## On the minimum optical phonon frequency, longitudinal speed of sound, shear modulus and Debye temperature of crystals of space group C2/m

We calculated the minimum optical phonon frequency, longitudinal speed of sound, shear modulus and Debye temperature of 14 crystals of space group C2/m with SevenNet-l3i5 in SevenNet. The table reports the results.

```
crystal      min. optical phonon at Γ (cm⁻¹)  longitudinal speed of sound (km/s)  shear modulus (GPa)  elastic Debye temperature (K)
Ge8Te3Se2S3                           -99.36                                 3.6                 25.2                            249
Y2Si2Se7                              -89.04                                 3.8                 15.9                            214
Zn13Cr                                 49.98                                 3.9                 21.1                            234
Sr2PtSeO6                              76.77                                 3.9                 23.7                            269
CoRu5Sn6                               46.94                                 4.4                 33.7                            241
HfMoN2                               -209.64                                 5.0                 71.5                            376
Fe2Ni5                                117.96                                 5.3                 67.8                            417
Sr2TaRuO6                              50.21                                 5.7                 44.6                            359
Co5Rh                                  75.96                                 5.7                 82.4                            433
La2ScInO6                              46.99                                 5.9                 60.2                            427
Cr2Al2C3                              188.71                                 7.1                 63.3                            575
Ta2Nb3C5                               76.12                                 7.2                162.6                            588
ZrTiMo2C4                              97.19                                 7.9                139.7                            659
ZrTi2VN4                              148.31                                 8.5                129.0                            710
```

The minimum optical phonon frequency ranges from -209.64 cm⁻¹ for HfMoN2 to 188.71 cm⁻¹ for Cr2Al2C3. On the whole, the crystals with the higher minimum optical phonon frequency are also those with the higher Debye temperature. One exception is Zn13Cr. Its minimum optical phonon frequency of 49.98 cm⁻¹ exceeds the -209.64 cm⁻¹ of HfMoN2, but its Debye temperature (234 K) is lower than that of HfMoN2 (376 K). For the 3 crystals that contain carbon, the mean minimum optical phonon frequency is 120.67 cm⁻¹. It is 19.55 cm⁻¹ for all other crystals. The minimum optical phonon frequency hardly separates Sr2PtSeO6 (76.77 cm⁻¹) from Ta2Nb3C5 (76.12 cm⁻¹). The Debye temperature does, with 269 K against 588 K.

Negative entries in the phonon table are to be read as imaginary frequencies. An imaginary frequency indicates that the structure is unstable in the given form.